Computed surface energy, density of states near the Fermi level, mean nearest-neighbour distance and work function of films that contain thorium

Each row is one of 14 films that contain thorium, and the columns give the surface energy, density of states near the Fermi level, mean nearest-neighbour distance and work function. The numbers are calculated, using r2SCAN as implemented in the unnamed code.

```json
[
  {"crystal": "ThBi2(100)", "crystal structure": "P4/nmm", "film": "6.8 Å", "surface energy (J/m²)": 0.965, "DOS within 0.2 eV of the Fermi level (states/eV per atom)": 0.8, "mean nearest-neighbour distance (Å)": 3.231, "work function (eV)": 3.975},
  {"crystal": "ThGe2(110)", "crystal structure": "I4_1/amd", "film": "5.7 Å", "surface energy (J/m²)": 0.809, "DOS within 0.2 eV of the Fermi level (states/eV per atom)": 0.5, "mean nearest-neighbour distance (Å)": 2.657, "work function (eV)": 3.734},
  {"crystal": "ThAg2(11-20)", "crystal structure": "P6/mmm", "film": "12.0 Å", "surface energy (J/m²)": 1.381, "DOS within 0.2 eV of the Fermi level (states/eV per atom)": 0.9, "mean nearest-neighbour distance (Å)": 2.950, "work function (eV)": 3.722},
  {"crystal": "ThRu2B2(001)", "crystal structure": "Fddd", "film": "7.5 Å", "surface energy (J/m²)": 2.305, "DOS within 0.2 eV of the Fermi level (states/eV per atom)": 0.6, "mean nearest-neighbour distance (Å)": 2.185, "work function (eV)": 3.104},
  {"crystal": "Th2Ag(101)", "crystal structure": "I4/mcm", "film": "9.1 Å", "surface energy (J/m²)": 1.259, "DOS within 0.2 eV of the Fermi level (states/eV per atom)": 1.3, "mean nearest-neighbour distance (Å)": 3.082, "work function (eV)": 3.286},
  {"crystal": "Th3LaZn2(110)", "crystal structure": "Fmm2", "film": "7.3 Å", "surface energy (J/m²)": 1.144, "DOS within 0.2 eV of the Fermi level (states/eV per atom)": 1.0, "mean nearest-neighbour distance (Å)": 2.990, "work function (eV)": 3.102},
  {"crystal": "ThSi2(110)", "crystal structure": "I4_1/amd", "film": "7.2 Å", "surface energy (J/m²)": 0.971, "DOS within 0.2 eV of the Fermi level (states/eV per atom)": 0.5, "mean nearest-neighbour distance (Å)": 2.616, "work function (eV)": 3.749},
  {"crystal": "ThCu2(10-11)", "crystal structure": "P6/mmm", "film": "10.1 Å", "surface energy (J/m²)": 1.265, "DOS within 0.2 eV of the Fermi level (states/eV per atom)": 0.8, "mean nearest-neighbour distance (Å)": 2.626, "work function (eV)": 3.136},
  {"crystal": "Th2Al(101)", "crystal structure": "I4/mcm", "film": "9.0 Å", "surface energy (J/m²)": 1.281, "DOS within 0.2 eV of the Fermi level (states/eV per atom)": 1.1, "mean nearest-neighbour distance (Å)": 3.060, "work function (eV)": 3.190},
  {"crystal": "ThRhSi3(100)", "crystal structure": "I4mm", "film": "6.4 Å", "surface energy (J/m²)": 1.350, "DOS within 0.2 eV of the Fermi level (states/eV per atom)": 0.5, "mean nearest-neighbour distance (Å)": 2.502, "work function (eV)": 3.859},
  {"crystal": "Th2SiGe(010)", "crystal structure": "Pmc2_1", "film": "17.6 Å", "surface energy (J/m²)": 1.517, "DOS within 0.2 eV of the Fermi level (states/eV per atom)": 0.7, "mean nearest-neighbour distance (Å)": 2.893, "work function (eV)": 3.340},
  {"crystal": "ThReB4(010)", "crystal structure": "Cmmm", "film": "9.5 Å", "surface energy (J/m²)": 2.377, "DOS within 0.2 eV of the Fermi level (states/eV per atom)": 0.4, "mean nearest-neighbour distance (Å)": 2.026, "work function (eV)": 3.115},
  {"crystal": "ThPt2Si2(100)", "crystal structure": "P4/nmm", "film": "8.5 Å", "surface energy (J/m²)": 1.533, "DOS within 0.2 eV of the Fermi level (states/eV per atom)": 0.5, "mean nearest-neighbour distance (Å)": 2.545, "work function (eV)": 4.049},
  {"crystal": "ThNi(100)", "crystal structure": "Pnma", "film": "6.9 Å", "surface energy (J/m²)": 1.502, "DOS within 0.2 eV of the Fermi level (states/eV per atom)": 0.9, "mean nearest-neighbour distance (Å)": 2.691, "work function (eV)": 2.607}
]
```

In general, a larger mean nearest-neighbour distance comes with a higher density of states near the Fermi level in this table, with some exceptions. Not every pair fits. For ThBi2(100) the mean nearest-neighbour distance is 3.231 Å and for Th3LaZn2(110) it is 2.990 Å, so ThBi2(100) is ahead there. Its density of states near the Fermi level, however, is lower: 0.8 states/eV per atom for ThBi2(100), 1.0 states/eV per atom for Th3LaZn2(110).